### Calculated outward shift of the neighbours and maximum shift of a host atom of indium vacancies in crystals that contain antimony

Below are 10 indium vacancies in crystals that contain antimony. For each, the outward shift of the neighbours and maximum shift of a host atom were calculated. The calculations used PBE in the unnamed code.

```
crystal	crystal structure	defect	mean outward shift of neighbours (Å)	max. shift of a host atom (Å)
GaInSbP	R3m	In vacancy, cell of 27 atoms	-0.483	0.61
Al3In2Sb5	R3m	In vacancy (site 1 of 2), cell of 29 atoms	-0.443	0.53
InSb	wurtzite	In vacancy, cell of 35 atoms	-0.350	0.46
Ga3In2Sb5	C2	In vacancy, cell of 29 atoms	-0.349	0.40
Ga4In3Sb4As3	R3m	In vacancy (next to 4 As), cell of 41 atoms	-0.298	0.41
Al2InSb3	Cm	In vacancy (site 1 of 2), cell of 23 atoms	-0.246	0.31
In6SbAs5	Pm	In vacancy (site 5 of 6), cell of 23 atoms	-0.227	0.30
In4SbAsP2	Amm2	In vacancy (next to 2 As and 2 P), cell of 31 atoms	-0.226	0.32
In4SbAs2P	Amm2	In vacancy (next to 2 As and 2 P), cell of 31 atoms	-0.170	0.26
In4SbP3	P3m1	In vacancy (site 3 of 4), cell of 31 atoms	-0.126	0.17
```

In most pairs of crystals, the one with the larger maximum shift of a host atom has the smaller outward shift of the neighbours. The In vacancy in Ga4In3Sb4As3 is an exception. Its maximum shift of a host atom is larger than that of the In vacancy in Ga3In2Sb5, 0.41 Å against 0.40 Å. Yet its outward shift of the neighbours is larger, −0.298 Å against −0.349 Å. The In vacancy in In4SbP3 has the largest outward shift of the neighbours in the table, at −0.126 Å. The In vacancy in GaInSbP has the smallest, at −0.483 Å. Averaged over the 3 crystals that contain gallium, the outward shift of the neighbours is −0.377 Å. Averaged over the others, it is −0.255 Å.